**Point defects in crystals that contain cobalt: calculated substitution energy and density of states near the Fermi level**

The table below lists the substitution energy and density of states near the Fermi level of 9 point defects in crystals that contain cobalt, all calculated with PBE in CP2K.

| crystal | crystal structure | defect | substitution energy (eV) | DOS within 0.4 eV of the Fermi level (states/eV per atom) |
|---|---|---|---|---|
| TiCo6W | P4/mmm | Zr-doped, cell of 32 atoms | 0.50 | 1.05 |
| LuMnCoSi2 | I-4m2 | Ti-doped, cell of 25 atoms | 1.20 | 0.74 |
| Co9S8 | Fm-3m | I-doped, cell of 34 atoms | 2.96 | 0.51 |
| TiCoNiSi3 | R3m | Sc-doped, −1% biaxial strain in the (0001) plane, cell of 24 atoms | 0.55 | 0.44 |
| CoPdO2 | R-3m | Cl-doped, cell of 28 atoms | 2.93 | 0.39 |
| CoIr2Si6 | P-3m1 | Ga-doped, cell of 36 atoms | 0.39 | 0.36 |
| CoNi3Si4 | R3 | C-doped, cell of 32 atoms | 3.79 | 0.36 |
| YGa5Co | P4/mmm | Ni-doped, cell of 28 atoms | -0.14 | 0.35 |
| Co2NiSi6 | P-3m1 | As-doped, cell of 36 atoms | 0.96 | 0.24 |

No crystal in the table exceeds C-doped CoNi3Si4 in substitution energy, which reaches 3.79 eV there, and none falls below Ni-doped YGa5Co, at -0.14 eV. If we set the substitution energy against the density of states near the Fermi level, no clear pattern emerges for these crystals. The defects carry no charge, and the energies assume that atoms are exchanged with the pure elements.